# Defect formation energy and maximum shift of a host atom across point defects in crystals that contain hafnium

The table below lists the calculated defect formation energy and maximum shift of a host atom of 19 point defects in crystals that contain hafnium. All values were obtained with MACE-MPA-0 in MACE.

\begin{tabular}{lrrrr}
\hline
crystal & crystal structure & defect & defect formation energy (eV) & max. shift of a host atom (Å) \\
\hline
RbHf2GaO6 & P4/mmm & O vacancy (4-fold site), cell of 29 atoms & 2.179 & 0.89 \\
ZrHf2NbO8 & Amm2 & Hf vacancy, cell of 23 atoms & 10.643 & 1.16 \\
HfTi4N5 & R-3m & Ti-on-Hf antisite, cell of 40 atoms & 0.059 & 0.04 \\
Ca6HfO8 & Fm-3m & O vacancy (6-fold site), cell of 29 atoms & 7.448 & 0.06 \\
Hf5C4N & R-3m & C interstitial, cell of 31 atoms & 3.973 & 0.61 \\
Ba3Zr2HfO9 & Cmmm & O vacancy (site 1 of 4), cell of 29 atoms & 6.433 & 0.08 \\
HfSi2 & Cmcm & O interstitial, cell of 31 atoms & -1.281 & 0.32 \\
HfTi3Be4Si4 & P2/m & Ti vacancy (site 3 of 3), cell of 23 atoms & 2.968 & 0.09 \\
HfTi2WSi8 & Pm & Si vacancy (site 3 of 8), cell of 23 atoms & 1.174 & 0.17 \\
ZrHfCN & Pmn2\_1 & C interstitial, cell of 33 atoms & 4.060 & 0.27 \\
BaHfFe2Si2 & P4mm & Hf vacancy, cell of 23 atoms & 2.297 & 0.08 \\
ZrHfAl2Ni2 & P-62m & Ni vacancy (site 3 of 3), cell of 35 atoms & 1.751 & 0.11 \\
Zr2HfN3 & I4/mmm & Zr vacancy, cell of 29 atoms & 2.491 & 0.09 \\
Ba2SrHf3O9 & Cmmm & Ba vacancy, cell of 29 atoms & 7.642 & 0.21 \\
Zr2HfSiO8 & Cmm2 & Zr vacancy (site 2 of 2), cell of 23 atoms & 13.989 & 0.22 \\
Hf2Ge & I4/mcm & Ge interstitial, cell of 25 atoms & 5.473 & 0.55 \\
ZrHfN2 & P-3m1 & Hf vacancy (site 1 of 2), cell of 35 atoms & 2.307 & 0.12 \\
Hf4CN3 & Pm-3m & C vacancy, cell of 31 atoms & 2.219 & 0.05 \\
ZrHfTiN3 & P3m1 & N vacancy (next to 3 Ti and 3 Zr), cell of 23 atoms & 2.799 & 0.09 \\
\hline
\end{tabular}

The spread in defect formation energy is bounded by the O interstitial in HfSi2, at -1.281 eV, and the Zr vacancy in Zr2HfSiO8, at 13.989 eV. Within this set, maximum shift of a host atom and defect formation energy vary without an evident link. The 6 crystals that contain oxygen have a mean defect formation energy of 8.056 eV, the others one of 2.330 eV. These energies describe neutral defects, where atoms are exchanged with the pure elements.